Below you will find longitudinal speed of sound, product of resistivity and mean free path and Young's modulus of 8 crystals of space group R-3m. The numbers come from r2SCAN calculations run in the unnamed plane-wave code.

| crystal | longitudinal speed of sound (km/s) | resistivity × mean free path (×10⁻¹⁶ Ω m²) | Young's modulus (GPa) |
|---|---|---|---|
| HfNbB2 | 6.32 | 9.6 | 310 |
| Re2W3 | 5.37 | 6.3 | 441 |
| TiTaGe2 | 4.96 | 13.0 | 157 |
| Nb2Mo3 | 6.06 | 8.4 | 236 |
| Ti2CO | 9.17 | 8.9 | 363 |
| NbW4 | 5.27 | 9.6 | 353 |
| Ta2Mo3 | 5.42 | 9.8 | 272 |
| In2SbP | 3.94 | 12.3 | 70 |

For product of resistivity and mean free path, the range runs from 6.3 ×10⁻¹⁶ Ω m² for Re2W3 up to 13.0 ×10⁻¹⁶ Ω m² for TiTaGe2. In most cases a higher Young's modulus goes along with a smaller product of resistivity and mean free path. The trend breaks for NbW4 and Nb2Mo3. With 353 GPa against 236 GPa, the Young's modulus of NbW4 is higher, while its product of resistivity and mean free path of 9.6 ×10⁻¹⁶ Ω m² is larger than the 8.4 ×10⁻¹⁶ Ω m² of Nb2Mo3.